Volume per atom and effective electron mass of crystals that contain arsenic

The table below holds 10 crystals that contain arsenic. Its columns give the volume per atom and effective electron mass. The values come from calculations with LDA in SIESTA.

| crystal | volume per atom (Å³) | electron mass (mₑ) |
|---|---|---|
| AlGaSbAs (I2_12_12_1) | 25.356 | 0.1 |
| Al5Ga2Sb2As5 (R3m) | 24.058 | 0.4 |
| MgSiAs2 (Pna2_1) | 23.091 | 0.4 |
| HfTiAs2Br2 (Pm) | 22.672 | 0.9 |
| Al4As3P (R3m) | 22.048 | 0.3 |
| Ga4In2AsP5 (Cm) | 22.000 | 0.1 |
| Al5AsP4 (R3m) | 20.635 | 0.3 |
| CaZn2As2 (P-3m1) | 19.729 | 0.2 |
| IrAs2 (P2_1/c) | 17.328 | 0.4 |
| SiAs2O7 (P6_3/m) | 12.389 | 0.6 |

For these crystals, the volume per atom and the effective electron mass appear unrelated. The volume per atom of MgSiAs2 is 23.091 Å³, and that of HfTiAs2Br2 is 22.672 Å³. These are close. The effective electron mass is not: 0.4 mₑ for MgSiAs2, 0.9 mₑ for HfTiAs2Br2. Keep one limit in mind. Such calculations cannot show that every crystal here can be made. Some have only been described on paper.